Given: the mean nearest-neighbour distance, Young's modulus, elastic constant C12 and minimum optical phonon frequency of 11 crystals of four elements, as calculated with SevenNet-0 in SevenNet.

| crystal | structure | mean nearest-neighbour distance (Å) | Young's modulus (GPa) | C12 (GPa) | min. optical phonon at Γ (cm⁻¹) |
|---|---|---|---|---|---|
| HfSi2SnO8 | I-4 | 1.746 | 226.98 | 174 | 147.02 |
| ZrTaSiC | R3m | 2.357 | 177.74 | 109 | 129.10 |
| Li2ZnSnS4 | I-4 | 2.393 | 43.78 | 26 | 94.01 |
| Na2TaNbO6 | R3 | 2.030 | 133.69 | 70 | 72.79 |
| Sr2HfSnO6 | P4/m | 2.194 | 213.37 | 89 | 54.70 |
| Mn2Fe3Ni4Pd | P4mm | 2.480 | 148.40 | 61 | 51.54 |
| Al2GaSb2As | P3m1 | 2.572 | 52.14 | 36 | 46.21 |
| Ba3Cd3SiGe2 | R32 | 3.013 | 39.89 | 36 | 44.76 |
| Sc2PdPtBi2 | R3m | 2.809 | 51.65 | 81 | 42.91 |
| BaPbI2F2 | R-3m | 3.004 | 19.38 | 29 | -109.95 |
| La2AlRuO6 | Fm-3m | 2.071 | 129.31 | 162 | -204.74 |

The largest mean nearest-neighbour distance belongs to Ba3Cd3SiGe2, at 3.013 Å, and the smallest mean nearest-neighbour distance to HfSi2SnO8, at 1.746 Å. As a tendency, the mean nearest-neighbour distance is smaller where the Young's modulus is higher. ZrTaSiC breaks this tendency: its Young's modulus is higher than that of Na2TaNbO6 (177.74 GPa against 133.69 GPa), yet its mean nearest-neighbour distance is larger (2.357 Å against 2.030 Å). In the table, a negative frequency stands for an imaginary one. An imaginary frequency means that the structure is not stable in this form.